The table below gives the formation energy and effective hole mass of 11 crystals of space group C2/c, calculated with PBEsol in the unnamed code.

| crystal | formation energy (eV/atom) | hole mass (mₑ) |
|---|---|---|
| Sr3Si2Sb4 | −0.61 | 0.28 |
| KSbS2 | −0.76 | 0.81 |
| AlInS2 | −0.81 | 0.51 |
| Sr3Si2P4 | −0.90 | 1.71 |
| KAgGeO3 | −1.31 | 1.03 |
| MgTeH2O5 | −1.38 | 2.68 |
| KAgSiO3 | −1.82 | 1.16 |
| NaMgGaO3 | −1.93 | 2.27 |
| YNbO4 | −3.25 | 1.79 |
| YTaO4 | −3.34 | 1.88 |
| ThTi2O6 | −3.40 | 2.32 |

The effective hole mass ranges from 0.28 mₑ for Sr3Si2Sb4 to 2.68 mₑ for MgTeH2O5. Crystals with a larger effective hole mass tend to have a lower formation energy. One exception is MgTeH2O5. Its effective hole mass of 2.68 mₑ is larger than the 1.79 mₑ of YNbO4, but its formation energy, −1.38 eV/atom, is higher than that of YNbO4, −3.25 eV/atom.